Computed minimum direct gap and density for crystals of space group R3m

The table holds 8 crystals of space group R3m. It lists their minimum direct gap and density. VASP was used to compute these with r2SCAN.

```
crystal,minimum direct gap (eV),density (g/cm³)
CaZrNi2Sb2,0.870,6.69
BiSbS3,0.736,5.79
Ga3In2As5,0.186,5.39
MgSn7O8,0.604,5.13
Y3Sc4N7,1.095,5.04
GaIn3P4,0.896,4.59
CsGeI3,1.075,4.41
NaNbO3,3.856,4.38
```

Crystals with a larger minimum direct gap mostly have a lower density. This is a tendency, not a strict rule. An exception: CaZrNi2Sb2 has a minimum direct gap of 0.870 eV, above the 0.186 eV of Ga3In2As5. Its density, 6.69 g/cm³, is higher than the 5.39 g/cm³ of Ga3In2As5. The density ranges from 4.38 g/cm³ to 6.69 g/cm³. The low end is NaNbO3. The high end is CaZrNi2Sb2.